Listed here are 14 crystals of space group Cc together with their band gaps. The values were computed with r2SCAN in GPAW 26.7.0. Unlike the other columns, the mean atomic mass was not calculated but derived from the formula.

```
crystal     mean atomic mass (u)  band gap (eV)
AgHgBiS3                  102.27           1.45
Pd3PtSi3Ge                 83.90           0.00
TaNb3P4                    72.95           0.00
HfSnO4                     60.20           4.48
TiSeS                      52.97           1.43
ZnSiAsP                    49.84           1.43
ZnInSiN3                   41.72           1.98
NbCuO3                     40.89           0.99
MgInSiN3                   34.87           2.51
NbVO5                      31.98           2.36
MgZnSiGeO6                 28.64           3.86
SiGeO4                     27.45           5.40
Mg2TiGeO6                  26.51           4.31
AlB2N3                     15.10           3.86
```

For the 6 entries that contain oxygen, the mean band gap comes to 3.57 eV. The rest of the table averages 1.58 eV. The data indicate that a smaller band gap is usually found alongside a higher mean atomic mass. An exception is found in HfSnO4 and NbVO5: the mean atomic mass of HfSnO4 is higher (60.20 u against 31.98 u), but its band gap of 4.48 eV is larger than the 2.36 eV of NbVO5.